The table below gives ionisation energy, electron affinity and band gap for 15 films with (110) faces, calculated with HSE06 using VASP. All crystal structures were first relaxed with PBE, and the calculations were then done on those structures.

```
crystal       crystal structure              film  ionisation energy (eV)  electron affinity (eV)  band gap (eV)
Ga2BiSb(110)              I-42d             6.7 Å                   4.613                     4.2          0.384
GaP(110)            zinc blende             5.8 Å                   5.846                     4.7          1.121
HgSe(110)           zinc blende             6.6 Å                   5.867                     4.5          1.390
ZnSe2(110)                 Pa-3             6.7 Å                   5.642                     4.0          1.645
AlP(110)            zinc blende             7.8 Å                   6.276                     4.1          2.167
SiGe(110)           zinc blende   5.9 Å, H-capped                   5.192                     2.9          2.295
SiC(110)            zinc blende  15.5 Å, H-capped                   5.686                     3.1          2.607
CaSe(110)             rock salt             8.4 Å                   5.062                     2.2          2.887
BaTe(110)             rock salt             5.0 Å                   4.969                     1.8          3.138
SiS2(110)                 I-42d             7.6 Å                   7.507                     4.1          3.392
NaBr(110)             rock salt             6.4 Å                   6.655                     2.1          4.521
Li2S(110)          antifluorite             8.1 Å                   6.112                     1.6          4.541
K6BrCl5(110)               P2/m             3.9 Å                   6.474                     1.6          4.877
SiO2(110)                rutile             9.0 Å                   9.042                     3.8          5.228
KCl(110)              rock salt             6.8 Å                   6.604                     1.3          5.264
```

As a rule, the electron affinity is smaller where the band gap is larger. This is a tendency, not a strict law. SiO2(110) and BaTe(110) are an example where the tendency fails: the band gap of SiO2(110) is larger (5.228 eV against 3.138 eV), and still its electron affinity, 3.8 eV, is larger than the 1.8 eV found for BaTe(110).

Likewise, the band gap of SiS2(110) (3.392 eV) is larger than the band gap of SiGe(110) (2.295 eV), whereas the electron affinity of SiS2(110) (4.1 eV) is larger than that of SiGe(110) (2.9 eV). KCl(110) has the largest band gap in the table, at 5.264 eV. The smallest band gap belongs to Ga2BiSb(110), at 0.384 eV. SiO2(110) (5.228 eV) and KCl(110) (5.264 eV) are close in band gap, but their electron affinities differ clearly, at 3.8 eV and 1.3 eV.